The table lists the density of states near the Fermi level and density of 12 crystals that contain carbon, calculated with r2SCAN in VASP.

| crystal | structure | DOS within 0.2 eV of the Fermi level (states/eV per atom) | density (g/cm³) |
|---|---|---|---|
| Hf4WC5 | R-3m | 0.18 | 13.33 |
| TaC2 | P6/mmm | 0.43 | 12.34 |
| TaVCN | P3m1 | 0.63 | 10.61 |
| TiTaC2 | C2/m | 0.27 | 9.82 |
| TiNbWC3 | P3m1 | 0.36 | 9.43 |
| Co4AsC2Cl | P-6m2 | 0.40 | 7.13 |
| Ca3Hf3Ge2C2 | P-4m2 | 0.46 | 7.00 |
| Zr3Nb2C5 | I4/mmm | 0.28 | 6.98 |
| Ti4TaC5 | R-3m | 0.21 | 6.91 |
| TaSi3Ge2C2 | Cmm2 | 0.34 | 5.80 |
| Ti4CN3 | R-3m | 0.37 | 5.26 |
| Si3GeC2 | I-4m2 | 0.19 | 3.79 |

The density and the density of states near the Fermi level of these crystals do not appear to be related in any systematic way. Ca3Hf3Ge2C2 and Ti4TaC5 have nearly the same density (7.00 g/cm³ and 6.91 g/cm³) but clearly different values of density of states near the Fermi level (0.46 states/eV per atom and 0.21 states/eV per atom). For the 3 crystals that contain germanium, the density averages 5.53 g/cm³. The remaining crystals average 9.09 g/cm³.